Using PET-OMat-S+D3(BJ) in UPET, we computed the defect formation energy and outward shift of the neighbours of 8 point defects in crystals that contain tantalum. The table summarizes what came out.

| crystal | crystal structure | defect | defect formation energy (eV) | mean outward shift of neighbours (Å) |
|---|---|---|---|---|
| MgHfTa2O8 | P2 | Ta vacancy (site 1 of 2), cell of 23 atoms | 17.948 | 0.19 |
| LuTaO4 | P2/c | Ta vacancy, cell of 23 atoms | 17.287 | 0.17 |
| LiTaO3 | R3c | Li-on-Ta antisite, cell of 40 atoms | 12.467 | 0.07 |
| NaLiTa2O6 | R3 | Na vacancy, cell of 39 atoms | 4.104 | 0.01 |
| TaNb3P4 | C2 | P-on-Ta antisite, cell of 32 atoms | 3.483 | -0.01 |
| Li2TaNbO6 | R3 | Ta-on-Li antisite (site 1 of 2), cell of 40 atoms | 2.524 | -0.08 |
| Ta2O5 | C2/c | O vacancy (site 1 of 3), cell of 27 atoms | 2.433 | -0.01 |
| TaNbP2 | Imm2 | Nb-on-Ta antisite, −2% biaxial strain in the (001) plane, cell of 36 atoms | -0.097 | 0.00 |

- Sorting by outward shift of the neighbours and by defect formation energy gives broadly similar orders, since crystals with a larger outward shift of the neighbours tend to have a higher defect formation energy.
- The Nb-on-Ta antisite in TaNbP2 and the Ta-on-Li antisite in Li2TaNbO6 go against this tendency. The outward shift of the neighbours of the Nb-on-Ta antisite in TaNbP2 (0.00 Å) is larger than that of the Ta-on-Li antisite in Li2TaNbO6 (-0.08 Å), yet its defect formation energy (-0.097 eV) is lower than the defect formation energy of the Ta-on-Li antisite in Li2TaNbO6 (2.524 eV).
- Of the crystals listed, the Ta vacancy in MgHfTa2O8 has the largest outward shift of the neighbours (0.19 Å) and the Ta-on-Li antisite in Li2TaNbO6 has the smallest outward shift of the neighbours (-0.08 Å).
- The mean outward shift of the neighbours is -0.03 Å among the 3 crystals that contain niobium and 0.09 Å among those that do not.

The defects are neutral, and their energies are for atoms exchanged with the pure elements.